For 11 crystals that contain tin, the elastic constant C44 and volume per atom given below were computed with SevenNet 0.13.0 at the SevenNet-0 level.

| crystal | structure | C44 (GPa) | volume per atom (Å³) |
|---|---|---|---|
| Nb2SnO6 | P-3m1 | 65.3 | 11.91 |
| CaTi2Sn2 | P4/nmm | 14.5 | 25.11 |
| Mg6InSn | P4/mmm | 5.3 | 22.79 |
| SnSiO4 | F-43m | 36.6 | 22.84 |
| NaAg4Sn2 | R-3m | 4.0 | 22.03 |
| SiGeSnPb | P-4m2 | 14.3 | 30.65 |
| Zr2SnC | P6_3/mmc | 46.7 | 18.27 |
| Co7Ag2Sn2Bi | P3m1 | 10.0 | 14.58 |
| HfSi2SnO8 | I-4 | 68.2 | 9.97 |
| Si2GeSnC2 | P3m1 | 37.7 | 15.57 |
| In2CuSnO6 | P-6m2 | 54.3 | 12.96 |

With some exceptions, the crystals with a higher elastic constant C44 show a smaller volume per atom. One departure from the trend concerns CaTi2Sn2 and NaAg4Sn2: the elastic constant C44 of CaTi2Sn2 is higher (14.5 GPa versus 4.0 GPa), yet its volume per atom (25.11 Å³) is larger than that of NaAg4Sn2 (22.03 Å³).